I calculated the volume per atom, density and minimum direct gap of 12 crystals of space group P-6m2 with vdW-DF-C09 in SIESTA 5.4.2. The results are in the table.

| crystal | volume per atom (Å³) | density (g/cm³) | minimum direct gap (eV) |
|---|---|---|---|
| AlBP2 | 19.91 | 2.1 | 0.838 |
| AlBN2 | 10.61 | 2.6 | 3.037 |
| Al2SeS | 23.21 | 3.0 | 2.349 |
| AlN | 11.33 | 3.0 | 1.445 |
| MgAl2SiO6 | 9.64 | 3.5 | 1.432 |
| GeSiC2 | 14.73 | 3.5 | 1.363 |
| MgSc2SiO6 | 10.76 | 3.7 | 1.946 |
| LaScO3 | 18.46 | 4.2 | 1.705 |
| MgGa2SiO6 | 10.20 | 4.7 | 0.635 |
| MgIn2SiO6 | 11.65 | 5.4 | 0.430 |
| WMoSe4 | 20.19 | 8.2 | 1.329 |
| WMoTe2Se2 | 22.43 | 8.6 | 0.789 |

For this set, the density and the volume per atom appear unrelated. For reference, the density in g/cm³ is 1.6605 times the mean atomic mass in u over the volume per atom in Å³. For the 3 crystals that contain selenium, the volume per atom averages 21.94 Å³. The remaining crystals average 13.03 Å³. With one element replaced by the next down its group, the volume per atom rises throughout: MgAl2SiO6 9.64 Å³, MgGa2SiO6 10.20 Å³, MgIn2SiO6 11.65 Å³.